## Calculated mean nearest-neighbour distance and density across crystals that contain molybdenum

The table below collects the calculated mean nearest-neighbour distance and density of 15 crystals that contain molybdenum, obtained with PET-MAD-S 1.6 in UPET 0.3.1. Only the mean atomic mass was not calculated, since it follows directly from the formula.

| crystal | mean nearest-neighbour distance (Å) | mean atomic mass (u) | density (g/cm³) |
|---|---|---|---|
| Al2WMoN4 (P3m1) | 1.905 | 48.72 | 7.3 |
| VMo2N3 (R32) | 2.132 | 47.48 | 8.2 |
| Ta2W2MoN5 (P3m1) | 2.175 | 89.56 | 14.3 |
| Ta2Mo2CN3 (P3m1) | 2.181 | 75.98 | 11.9 |
| NbMo2N3 (P-3m1) | 2.187 | 54.47 | 8.8 |
| TaMo2CN2 (P-6m2) | 2.200 | 68.81 | 10.9 |
| W2MoC3 (R32) | 2.201 | 83.28 | 13.2 |
| TaMoC2 (R-3m) | 2.205 | 75.23 | 11.7 |
| W2MoSe9 (P-3m1) | 2.434 | 97.86 | 5.6 |
| Ru3Mo (P-6m2) | 2.663 | 99.79 | 11.8 |
| Ti2Mo (P-3m1) | 2.686 | 63.89 | 6.5 |
| NbW2Mo2 (Cm) | 2.732 | 130.50 | 13.3 |
| NbRu2Mo (I4/mmm) | 2.737 | 97.75 | 10.7 |
| Ta3Mo (Fm-3m) | 2.827 | 159.70 | 15.2 |
| InMo (CsCl type) | 2.860 | 105.38 | 9.7 |

Between Al2WMoN4 and InMo lies the full spread in mean nearest-neighbour distance, from 1.905 Å to 2.860 Å. In general, a higher mean atomic mass goes together with a larger mean nearest-neighbour distance, though not in every case. For Ta2W2MoN5, the mean atomic mass of 89.56 u exceeds the 63.89 u of Ti2Mo, yet its mean nearest-neighbour distance is smaller, 2.175 Å against 2.686 Å, contrary to the trend.

Whether every one of these crystals can be made is not something these calculations reveal, and some exist only on paper.